### Table of outward shift of the neighbours, maximum shift of a host atom and defect formation energy for point defects in crystals that contain lithium

This table collects calculated outward shift of the neighbours, maximum shift of a host atom and defect formation energy for 13 point defects in crystals that contain lithium. All values come from SevenNet-0+D3(BJ) calculations carried out in SevenNet.

```
crystal,crystal structure,defect,mean outward shift of neighbours (Å),max. shift of a host atom (Å),defect formation energy (eV)
LiCl,Immm,"Cl vacancy, +1.5% biaxial strain in the (110) plane, cell of 53 atoms",0.226,0.241,2.696
Li2HfF6,P-31m,"F vacancy, cell of 26 atoms",0.226,0.282,6.238
Li2TaSbO6,R3,"Sb vacancy, cell of 39 atoms",0.173,0.542,12.650
Li3N,P6/mmm,"N vacancy, cell of 31 atoms",0.173,0.981,2.648
Li8CeO6,R-3,"Li vacancy (3-fold site), cell of 29 atoms",0.165,0.173,3.583
LiAlSe2,R-3m,"Al vacancy, cell of 27 atoms",0.148,0.153,4.168
LiF,I4/mmm,"F vacancy, +0.5% biaxial strain in the (001) plane, cell of 31 atoms",0.130,0.143,5.942
LiNO3,R-3c,"Li vacancy, cell of 39 atoms",0.085,0.108,4.337
LiTaO3,R3c,"Li-on-Ta antisite, cell of 40 atoms",0.059,0.246,12.235
LiNbO3,R-3,"Nb-on-Li antisite, cell of 40 atoms",-0.035,0.226,1.860
LiC,Immm,"Li-on-C antisite, cell of 32 atoms",-0.096,0.733,3.287
LiBO2,I-42d,"O vacancy, cell of 31 atoms",-0.265,0.316,6.947
LiHF2,R-3m,"F vacancy, −2% biaxial strain in the (0001) plane, cell of 31 atoms",-0.790,0.790,6.053
```

No consistent connection between the outward shift of the neighbours and the defect formation energy can be seen among these crystals. Of the crystals listed, the Sb vacancy in Li2TaSbO6 has the highest defect formation energy, at 12.650 eV, and the Nb-on-Li antisite in LiNbO3 the lowest, at 1.860 eV. All defects are taken as neutral, with energies referred to exchange of atoms with the pure elements.